## Bismuth-doped crystals: distance to the site's neighbours and substitution energy

For 13 bismuth-doped crystals, the distance to the site's neighbours and substitution energy were calculated with PET-OMat-S using UPET, and the results are given below.

| crystal | crystal structure | defect | mean distance to neighbours (Å) | substitution energy (eV) |
|---|---|---|---|---|
| La5Sb3 | P6_3/mcm | Bi-doped, cell of 32 atoms | 3.436 | 0.521 |
| PbI2 | – | Bi-doped, sheet, cell of 36 atoms | 3.134 | 1.127 |
| SiSeS | – | Bi-doped, sheet, cell of 36 atoms | 2.860 | 2.178 |
| Mg2Cd3Se5 | I-4m2 | Bi-doped, cell of 50 atoms | 2.822 | 2.376 |
| Cu2ZnSnSe4 | I-42m | Bi-doped, cell of 32 atoms | 2.800 | 0.801 |
| Ga4FeAgSe8 | C2 | Bi-doped, cell of 28 atoms | 2.790 | 1.196 |
| Li2S | Immm | Bi-doped, +3.6% biaxial strain in the (110) plane, cell of 24 atoms | 2.724 | 4.406 |
| Si7Sn3 | R3m | Bi-doped, cell of 40 atoms | 2.697 | 1.001 |
| SrCaTi2O6 | I-42m | Bi-doped, cell of 40 atoms | 2.564 | 4.767 |
| MoN | P6_3mc | Bi-doped, cell of 32 atoms | 2.396 | 6.243 |
| Mg2TiGeO6 | R3 | Bi-doped, cell of 40 atoms | 2.329 | 5.001 |
| SiSn3O8 | Cmmm | Bi-doped, cell of 24 atoms | 2.209 | 2.817 |
| Ge2SiN4 | P2_1/m | Bi-doped, cell of 28 atoms | 2.118 | 5.027 |

Crystals with a higher substitution energy mostly have a smaller distance to the site's neighbours. The tendency does not hold for Bi-doped Mg2Cd3Se5 and Bi-doped Si7Sn3. Although the substitution energy of Bi-doped Mg2Cd3Se5, 2.376 eV, is higher than that of Bi-doped Si7Sn3, 1.001 eV, its distance to the site's neighbours of 2.822 Å is larger than the 2.697 Å of Bi-doped Si7Sn3. At 6.243 eV, the substitution energy of Bi-doped MoN is the highest in the table. The lowest is that of Bi-doped La5Sb3, at 0.521 eV.